## Computed maximum zone-centre phonon frequency without LO shift and density of selected crystals of three elements

I calculated the maximum zone-centre phonon frequency without LO shift and density for 12 crystals of three elements with CHGNet 0.3.0, using the chgnet package, and list the results below.

| crystal | max. phonon at Γ, no LO shift (cm⁻¹) | density (g/cm³) |
|---|---|---|
| WSiO5 (I4mm) | 1198.4 | 4.6 |
| WSiO5 (Pm) | 987.6 | 5.1 |
| TaW2O8 (Cmmm) | 877.1 | 8.4 |
| WSnO5 (Pm) | 846.7 | 6.4 |
| SrCaO4 (I422) | 810.3 | 4.2 |
| TaSbO4 (Cmmm) | 761.2 | 7.3 |
| HfGeO4 (I-4m2) | 668.8 | 6.9 |
| IrRuO4 (Cmmm) | 601.3 | 9.1 |
| VIrO4 (Cmmm) | 595.8 | 8.0 |
| Ca2Cu3O5 (Immm) | 510.4 | 5.0 |
| LiNbS2 (P6_3/mmc) | 307.4 | 4.3 |
| InAlSb2 (R3m) | 199.1 | 4.8 |

The density is highest for IrRuO4 and lowest for SrCaO4. I see no clear relation between maximum zone-centre phonon frequency without LO shift and density in this table.